**Table of density and volume per atom for crystals of space group Cm**

Values of density and volume per atom for 15 crystals of space group Cm are given below. They were computed with GPAW using r2SCAN. Mean atomic masses are obtained from the formulas and are independent of the calculations.

| crystal | mean atomic mass (u) | density (g/cm³) | volume per atom (Å³) |
|---|---|---|---|
| Ge2Bi2Te4S | 122.9 | 6.2 | 32.843 |
| GeSnSb2Te5 | 119.2 | 6.1 | 32.667 |
| TaNbW2As8 | 103.4 | 9.8 | 17.587 |
| Ga5Sb4As | 91.1 | 5.5 | 27.463 |
| AlGa2In2SbAs4 | 81.8 | 5.2 | 26.124 |
| Zr3W3C5 | 80.5 | 10.7 | 12.512 |
| Ge5Sn | 80.3 | 5.4 | 24.724 |
| Ge7Sn3C2 | 74.0 | 5.8 | 21.363 |
| SiGe2Sn | 73.0 | 4.9 | 24.808 |
| Al2GaAs3 | 58.1 | 4.2 | 22.930 |
| Si3Ge2Sn | 58.0 | 4.1 | 23.242 |
| TaSi3C4 | 39.2 | 6.0 | 10.847 |
| Si5GeSnC3 | 36.8 | 4.1 | 14.950 |
| Al2SiGeO7 | 24.2 | 3.8 | 10.503 |
| KPH2SO3 | 19.0 | 2.2 | 14.323 |

The data show a general tendency for density to increase as mean atomic mass increases. AlGa2In2SbAs4 and TaSi3C4 do not follow this tendency. The mean atomic mass of AlGa2In2SbAs4 is higher (81.8 u vs. 39.2 u), yet its density is lower than that of TaSi3C4 (5.2 g/cm³ vs. 6.0 g/cm³). Volume per atom: 26.124 Å³ for AlGa2In2SbAs4, 10.847 Å³ for TaSi3C4. This difference outweighs the heavier atoms of AlGa2In2SbAs4, which is therefore the less dense crystal.